Here we turn to 17 point defects in crystals that contain oxygen. Their distance to the site's neighbours and change in volume per atom, as listed in the table, come from calculations with PET-OMat-S performed in UPET.

```
crystal     crystal structure                      defect  mean distance to neighbours (Å)  change in volume (%)
GeO2                   P3_121   P-doped, cell of 27 atoms                            1.557                  0.25
LaCuO2                   R-3m                      25% Zn                            1.799                  0.94
SrCu2O3                  Pmmn                     16.7% N                            1.827                  2.52
Si3GeO8                  Immm  Al-doped, cell of 36 atoms                            1.889                  1.29
HfSiO4               I4_1/amd  Pd-doped, cell of 48 atoms                            1.891                  2.05
BaSrTi2O6                  Cm                     4.17% N                            1.902                  0.19
Sr2Co2O5               P4/mmm                    12.5% Mn                            1.903                  0.65
Ba2LaRuO6                 P-1  Co-doped, cell of 40 atoms                            1.940                 -1.63
ZrHfTi2O8                Imm2   V-doped, cell of 36 atoms                            1.986                 -0.16
TaNbO5                 P2_1/m   V-doped, cell of 28 atoms                            1.989                 -1.25
BaSrZrHfO6                I-4  Nb-doped, cell of 40 atoms                            2.050                 -0.55
NaNbO3                    R3c                     16.7% N                            2.050                  2.14
ZrCdO3                    R3c  Hf-doped, cell of 30 atoms                            2.107                 -0.37
MnGeO3                    R-3  In-doped, cell of 40 atoms                            2.164                  1.89
Ge2N2O                 Cmc2_1                     6.25% P                            2.270                  1.23
Y2O3                     Ia-3   H-doped, cell of 40 atoms                            2.396                  0.01
KTaO3        cubic perovskite                      25% Pb                            2.837                  1.33
```

At the upper end of the change in volume per atom values stands SrCu2O3 with 16.7% N with 2.52 %. The lower end is held by Co-doped Ba2LaRuO6, with -1.63 %. The change in volume per atom gives little indication of the distance to the site's neighbours here. Of the crystals listed, 3 contain barium. Their mean change in volume per atom is -0.66 %, against 0.89 % for the remainder.